**Calculated band gap, Debye temperature and elastic constant C11 of crystals of space group R3m**

Calculated values of the band gap, Debye temperature and elastic constant C11 are presented for 12 crystals of space group R3m. The calculations were carried out with the unnamed code at the PBEsol level.

```
crystal     band gap (eV)  elastic Debye temperature (K)  C11 (GPa)
Zn5Cd2Te6S          0.215                          204.6         77
CdSnAsP             0.000                          226.2         96
ZnInAsTe            0.234                          228.0         92
In4SbAs2P           0.000                          229.3         90
InAlSb2             0.405                          231.1         85
Ge11Pb3             0.000                          233.9         93
Zn2CdHgS4           0.599                          244.7         99
Ga4BSb2As3          0.000                          316.8        124
Al3GaInAs5          0.470                          331.1        123
SrZrO2              0.281                          342.0        174
Ti2SiN              0.000                          736.2        329
ZrTi2NbN4           0.000                          765.4        504
```

In broad terms, the elastic constant C11 tends to be higher where the Debye temperature is higher. One exception is InAlSb2 relative to CdSnAsP. The Debye temperature is 231.1 K for InAlSb2 and 226.2 K for CdSnAsP, but the elastic constant C11 of InAlSb2, 85 GPa, is lower than the 96 GPa of CdSnAsP. Across the table, the elastic constant C11 spans from 77 GPa in Zn5Cd2Te6S up to 504 GPa in ZrTi2NbN4. Band gaps calculated with PBEsol are generally smaller than the measured values.